# Table of Young's modulus and formation energy for crystals that contain magnesium

The table below lists the Young's modulus and formation energy of 9 crystals that contain magnesium, as calculated with PBE+D3(BJ) in CP2K 2026.2.

| crystal | structure | Young's modulus (GPa) | formation energy (eV/atom) |
|---|---|---|---|
| Mg4ZnO5 | I4/m | 273 | -2.46 |
| MgCuSn | half-Heusler | 106 | -0.11 |
| MgAl2As2 | R-3m | 95 | -0.31 |
| MgAuSn | half-Heusler | 63 | -0.39 |
| LiMgSn | half-Heusler | 53 | -0.12 |
| Na4MgTe2BrCl | I4mm | 42 | -1.23 |
| MgAlSe2I | P2/m | 41 | -0.72 |
| MgTl2As2 | R-3m | 29 | -0.04 |
| CsRbMg2Cl6 | P-6m2 | 18 | -2.09 |

The formation energies and Young's moduli in the table show no consistent connection. The mean formation energy is -0.21 eV/atom among the 3 crystals that contain tin and -1.14 eV/atom among those that do not.